r2SCAN calculations in the unnamed code supplied the Poisson's ratio and lattice parameter a of the 12 crystals with the half-Heusler structure in the following table.

```
crystal	Poisson's ratio	a (Å)
CaMgGe	0.2144	6.76
TiNiSi	0.2449	5.54
TiNiGe	0.2536	5.62
TiAlCu	0.2765	5.78
ScAuSn	0.2836	6.46
LaPtBi	0.3190	6.94
TiPdSi	0.3223	5.84
TiPtGe	0.3224	5.95
RuWSi	0.3345	5.79
MnPdSb	0.3680	6.21
AlGaAu	0.3715	6.03
VFeBi	0.3956	5.89
```

The lattice parameter a and the Poisson's ratio show no evident connection here. A mean Poisson's ratio of 0.2635 is found for the 3 crystals that contain germanium, and of 0.3240 for the rest.